VASP was used to calculate the electron affinity and ionisation energy of 17 films that contain gallium with r2SCAN+rVV10, and the results were entered in the table. The crystal structures had been relaxed beforehand with PBEsol.

| crystal | crystal structure | film | electron affinity (eV) | ionisation energy (eV) |
|---|---|---|---|---|
| Ga2O3(100) | C2/m | 17.9 Å | 4.530 | 7.398 |
| GaBiO3(11-20) | R3c | 11.0 Å | 3.982 | 6.726 |
| Li2Ga2S3O(11-20) | – | 8 Å, O at the surface | 3.316 | 6.025 |
| GaAgSeS(010) | Cc | 12.3 Å | 4.273 | 5.978 |
| GaN(10-10) | wurtzite | 5.5 Å | 3.745 | 5.976 |
| Al3Ga2AsP4(11-20) | R3m | 7.8 Å | 4.290 | 5.781 |
| GaInSe2(100) | Pmn2_1 | 4.0 Å | 4.434 | 5.667 |
| Li2AlGaO4(010) | C2/m | 4.3 Å | 3.101 | 5.602 |
| Ga2AsN(11-20) | P3m1 | 3.6 Å | 3.195 | 5.539 |
| AlGa4As4P(100) | I-4m2 | 8.0 Å | 4.096 | 5.367 |
| Ga4AsPN2(11-20) | – | 7 Å, P at the surface | 4.435 | 5.293 |
| GaAs(110) | – | 10 Å, As at the surface | 4.208 | 5.218 |
| ScGaO3(10-10) | P6_3/mmc | 11.4 Å | 3.342 | 5.103 |
| Ga5Sb4As(010) | Cm | 4.3 Å | 3.857 | 5.081 |
| GaInSb2(11-20) | P3m1 | 8.9 Å | 3.860 | 4.973 |
| GaAgTeSe(010) | Cm | 4.0 Å | 4.349 | 4.410 |
| GaBi(110) | zinc blende | 11.2 Å | 4.084 | 4.149 |

Sorting the crystals by electron affinity left their values of ionisation energy without any clear pattern. Averaged over the 3 crystals that contain selenium, the electron affinity was 4.352 eV, and over the rest 3.860 eV.